### Calculated minimum direct gaps for crystals of space group P-6m2 that contain oxygen

For 7 crystals of space group P-6m2 that contain oxygen, the minimum direct gaps were calculated with PW91 using GPAW. The values are given below. The crystal structures had been relaxed beforehand with PBEsol, a different method from the one used here. The mean atomic mass in the table is not a result of the calculations but follows directly from the formula.

```
crystal,mean atomic mass (u),minimum direct gap (eV)
Sc2AlBiO6,42.2,2.022
AlGaIn2O6,42.2,2.192
Sc2AlGaO6,28.3,3.447
AlGaBi2O6,61.1,1.697
YSc2AlO6,30.2,3.582
GaTlBi2O6,78.8,1.957
Sc2AlInO6,32.8,2.828
```

The smallest minimum direct gap is obtained for AlGaBi2O6 (1.697 eV) and the largest minimum direct gap for YSc2AlO6 (3.582 eV). A larger minimum direct gap mostly goes together with a lower mean atomic mass in this table. Exceptions exist, such as YSc2AlO6 compared with Sc2AlGaO6. The minimum direct gap of YSc2AlO6 (3.582 eV) is larger than that of Sc2AlGaO6 (3.447 eV), but its mean atomic mass (30.2 u) is higher than 28.3 u. Of the crystals listed, 3 contain bismuth. Their mean minimum direct gap is 1.892 eV, against 3.012 eV for the remainder.